Crystals that contain silver, calculated bulk modulus and Young's modulus

This page collects calculated bulk modulus and Young's modulus for 12 crystals that contain silver. The calculations were carried out in MACE 0.3.16 at the MACE-MPA-0 level.

```
crystal            bulk modulus (GPa)  Young's modulus (GPa)
Co5Cu2Ag (Pm)                  158.52                    156
TiAlCoAg (P4mm)                123.67                    140
Al8Ni6CuAg (Cmmm)              152.77                    139
CoAgSi2 (Pmn2_1)                96.85                     77
YAgO2 (R-3m)                    93.77                     76
In2Ag3BiO6 (C2/m)               92.13                     73
AgHg4Pd4 (I4/mmm)               89.79                     66
Li2AgP (P6_3/mmc)               53.06                     63
ScZrAgHg5 (Amm2)                70.25                     60
Al6Ag (C2/m)                    82.95                     57
K4AgAuBi2 (C2/m)                17.95                     22
In3AgAu (C2)                    45.93                     20
```

A tendency can be seen for the Young's modulus to be higher in crystals whose bulk modulus is higher. Al6Ag and Li2AgP go against this. Although the bulk modulus of Al6Ag (82.95 GPa) is higher than that of Li2AgP (53.06 GPa), a lower Young's modulus is obtained for Al6Ag: 57 GPa against 63 GPa. A mean bulk modulus of 126.35 GPa is found for the 3 crystals that contain cobalt, compared with 77.62 GPa for the rest.